Set: 10 crystals of space group F-43m. Quantities: elastic constant C44, density, volume per atom and Young's modulus. Source: PET-OMat-S calculations in UPET 0.3.1.

<table>
<tr><th>crystal</th><th>C44 (GPa)</th><th>density (g/cm³)</th><th>volume per atom (Å³)</th><th>Young's modulus (GPa)</th></tr>
<tr><td>LaCeCu4</td><td>14.19</td><td>8.2</td><td>17.89</td><td>48</td></tr>
<tr><td>ZrSiO4</td><td>26.61</td><td>2.1</td><td>23.76</td><td>57</td></tr>
<tr><td>HfSiO4</td><td>28.43</td><td>3.2</td><td>23.34</td><td>61</td></tr>
<tr><td>BaInCuH6</td><td>29.34</td><td>4.5</td><td>13.15</td><td>66</td></tr>
<tr><td>TiSiO4</td><td>35.26</td><td>1.8</td><td>20.97</td><td>73</td></tr>
<tr><td>LuScGaAu</td><td>36.72</td><td>9.7</td><td>20.84</td><td>76</td></tr>
<tr><td>ZnNiCuPd</td><td>89.54</td><td>9.5</td><td>12.86</td><td>114</td></tr>
<tr><td>CeZrNi4</td><td>51.26</td><td>8.7</td><td>14.80</td><td>117</td></tr>
<tr><td>TiCoPtMo</td><td>84.94</td><td>11.6</td><td>14.20</td><td>152</td></tr>
<tr><td>AlCoNiRu</td><td>131.85</td><td>8.3</td><td>12.33</td><td>174</td></tr>
</table>

In most cases, where the Young's modulus is higher, the elastic constant C44 is higher. Not all pairs follow the trend. CeZrNi4 has a higher Young's modulus than ZnNiCuPd (117 GPa vs. 114 GPa). Its elastic constant C44 is lower, though: 51.26 GPa vs. 89.54 GPa. One element changes down a group: TiSiO4 73 GPa, ZrSiO4 57 GPa, HfSiO4 61 GPa. The Young's modulus does not move in one direction throughout.